This page collects calculated Debye temperature, elastic constant C11 and density for 17 crystals that contain aluminium. The calculations were carried out in SevenNet at the SevenNet-0 level.

\begin{tabular}{lrrr}
\hline
crystal & elastic Debye temperature (K) & C11 (GPa) & density (g/cm³) \\
\hline
CaAl2SnO6 (R-3) & 543.84 & 278.8 & 4.0 \\
Al2Ga3InP6 (P3m1) & 338.31 & 114.6 & 3.6 \\
TaAlCoNi (P4mm) & 318.91 & 218.4 & 10.4 \\
Al2In4Sb5P (P3m1) & 167.63 & 55.4 & 4.9 \\
NbAlCo2 (P4/mmm) & 351.52 & 270.5 & 7.5 \\
AlCuAg (P3m1) & 229.81 & 122.5 & 7.2 \\
LuAl2GaO6 (R3) & 553.38 & 335.6 & 6.4 \\
Al2CoRu (P4/mmm) & 406.13 & 253.3 & 7.0 \\
TiAl2Ag (I-4m2) & 234.53 & 112.7 & 5.3 \\
AlInS3 (R-3) & 253.27 & 120.9 & 3.9 \\
Al3GaH12 (R-3m) & 545.01 & 56.8 & 1.4 \\
Al4Ni2PtRu (R-3m) & 282.28 & 242.8 & 8.3 \\
YAlO3 (cubic perovskite) & 699.42 & 349.7 & 5.3 \\
Zn2Al2O5 (P6\_3/mmc) & 521.98 & 232.1 & 4.6 \\
Al2NiPt (I4/mmm) & 217.92 & 202.5 & 9.5 \\
AlIn3O6 (R3) & 458.92 & 278.1 & 6.5 \\
Al2In2BiAs3 (R3m) & 189.96 & 66.2 & 5.3 \\
\hline
\end{tabular}

- Crystals with a higher Debye temperature tend to have a higher elastic constant C11 as well.
- An exception is found for Al3GaH12 and Al4Ni2PtRu: the Debye temperature of Al3GaH12 is higher (545.01 K against 282.28 K), yet its elastic constant C11 is lower (56.8 GPa against 242.8 GPa).
- A mean Debye temperature of 555.51 K is found for the 5 crystals that contain oxygen, compared with 294.61 K for the rest.
- Among the listed crystals, the Debye temperature is highest for YAlO3, at 699.42 K, and lowest for Al2In4Sb5P, at 167.63 K.